## Crystals that contain strontium, calculated minimum optical phonon frequency, maximum zone-centre phonon frequency without LO shift and density

Below are minimum optical phonon frequency, maximum zone-centre phonon frequency without LO shift and density of 13 crystals that contain strontium. We calculated them with LAMMPS at the rigid-ion Morse level.

| crystal | min. optical phonon at Γ (cm⁻¹) | max. phonon at Γ, no LO shift (cm⁻¹) | density (g/cm³) |
|---|---|---|---|
| SrMgO2 (Cmcm) | -56.96 | 696.81 | 4.215 |
| SrTiAl2O6 (R32) | -208.61 | 868.02 | 4.485 |
| Sr3Ca2O5 (C2/m) | 102.96 | 498.90 | 4.513 |
| SrCaZr2O6 (Amm2) | -69.98 | 908.52 | 4.731 |
| SrCaZr2O6 (I-42m) | -119.92 | 950.33 | 4.924 |
| SrCaZr2O6 (Imm2) | 72.21 | 927.82 | 4.948 |
| Sr2ZrO4 (I4/mmm) | 73.37 | 916.26 | 4.949 |
| SrZrAl2O6 (Imm2) | -177.51 | 884.15 | 5.192 |
| SrZrAl2O6 (R32) | -227.74 | 903.08 | 5.251 |
| BaSr2Zr3O9 (P4/mmm) | 68.60 | 879.30 | 5.570 |
| BaSr2Zr3O9 (Cmmm) | 70.98 | 911.96 | 5.570 |
| SrZnSn2O6 (P4/mmm) | -115.21 | 791.50 | 6.135 |
| BaSrGe2O6 (P4/mmm) | 134.22 | 723.68 | 6.664 |

Knowing the minimum optical phonon frequency tells little about the density here. Of all entries, BaSrGe2O6 has the highest density, 6.664 g/cm³. SrMgO2 has the lowest one, 4.215 g/cm³. The table follows the usual convention of writing imaginary phonon frequencies as negative values. A structure with such a frequency is not stable in this form.